### Calculated shear modulus, formation energy and elastic constant C44 for crystals that contain carbon

This table collects calculated shear modulus, formation energy and elastic constant C44 for 15 crystals that contain carbon, obtained with PET-MAD-S 1.6 in UPET 0.3.1.

| crystal | structure | shear modulus (GPa) | formation energy (eV/atom) | C44 (GPa) |
|---|---|---|---|---|
| TaNb2CN2 | P-6m2 | 196.8 | −1.0853 | 165.9 |
| Hf2Mo2C3N | R3m | 127.3 | −0.7208 | 159.0 |
| La3YC | Pm-3m | 18.7 | −0.0172 | 14.7 |
| LuYP4C4 | P4/m | 33.4 | 0.2294 | 31.5 |
| Ti2Ta3V2C7 | R-3m | 160.1 | −0.7921 | 201.1 |
| HfTiC2 | P4/mmm | 176.6 | −1.0393 | 160.0 |
| TaRuCN | P4/mmm | 67.6 | −0.1697 | 25.6 |
| Si6SnC7 | R3m | 153.7 | −0.0933 | 128.0 |
| LiMgC12 | P6/mmm | 92.8 | 0.0185 | 14.2 |
| HfRuWC | P-6m2 | 106.7 | −0.3034 | 70.8 |
| VMoC2 | P4/mmm | 141.0 | −0.2308 | 108.3 |
| Ca3Hf3Si2C2 | P-4m2 | 68.4 | −0.2755 | 54.4 |
| TiNb2AlC2 | P6_3/mmc | 136.2 | −0.7963 | 162.0 |
| Ba2Ag2CS | P-6m2 | 12.3 | −0.1875 | 13.8 |
| TaNb6C7 | P-6m2 | 76.5 | −0.3379 | 17.4 |

As a tendency, the shear modulus increases with the elastic constant C44, so crystals with a higher elastic constant C44 mostly show a higher shear modulus. The tendency does not hold for LuYP4C4 and LiMgC12. Although the elastic constant C44 of LuYP4C4 is higher (31.5 GPa against 14.2 GPa), its shear modulus is lower (33.4 GPa against 92.8 GPa). TaNb2CN2 has the highest shear modulus in the table, 196.8 GPa, and Ba2Ag2CS has the lowest, 12.3 GPa. Taking the 3 crystals that contain titanium separately, their mean shear modulus is 157.6 GPa, compared with 91.3 GPa for the remaining crystals.

Whether all of these crystals can be made is not shown by the calculations, and some exist only on paper.